**Point defects in crystals that contain tin: substitution energy and distance to the site's neighbours**

Below are the substitution energy and distance to the site's neighbours of 16 point defects in crystals that contain tin. The values come from LDA calculations done in CP2K, not from measurement.

| crystal | crystal structure | defect | substitution energy (eV) | mean distance to neighbours (Å) |
|---|---|---|---|---|
| MoSnS4 | P-6m2 | Bi-doped, cell of 24 atoms | 1.5 | 2.6520 |
| Si4GeSn3 | P-43m | Sb-doped, cell of 32 atoms | 0.9 | 2.6207 |
| SnO | P4/nmm | C-doped, cell of 32 atoms | 6.5 | 2.1412 |
| SnO2 | I4_1/amd | Ti-doped, cell of 30 atoms | -4.6 | 1.9600 |
| SiGe3Sn2 | P3m1 | Al-doped, cell of 24 atoms | 0.0 | 2.4306 |
| SiSn | P3m1 | Bi-doped, cell of 24 atoms | 0.6 | 2.8214 |
| MoSnSe2S2 | P3m1 | Sb-doped, cell of 24 atoms | 0.3 | 2.7970 |
| Ge2SnTe2Se | P3m1 | P-doped, cell of 24 atoms | 0.8 | 2.6985 |
| CdSnS3 | R32 | Sb-doped, cell of 40 atoms | 1.1 | 2.7128 |
| ZrSnS4 | P2/m | P-doped, cell of 24 atoms | 1.7 | 2.4523 |
| CdSnP2 | I-42d | Ga-doped, cell of 32 atoms | 0.1 | 2.3794 |
| TiSn2S6 | C2/m | Bi-doped, cell of 27 atoms | 1.0 | 2.7177 |
| Sn3TeSe2 | P-3m1 | Sb-doped, cell of 24 atoms | 0.7 | 3.0159 |
| TiSnSe4 | P2/m | Bi-doped, cell of 24 atoms | 0.4 | 2.8370 |
| GeSn | zinc blende | Ga-doped, cell of 32 atoms | 0.0 | 2.4450 |
| In2SnBi2 | C2/m | Mg-doped, cell of 30 atoms | -0.2 | 3.0187 |

The distance to the site's neighbours does not follow the substitution energy in any clear way in this set. The substitution energy ranges from -4.6 eV for Ti-doped SnO2 to 6.5 eV for C-doped SnO. Only neutral defects are considered, and any atom added or removed is exchanged with its pure element.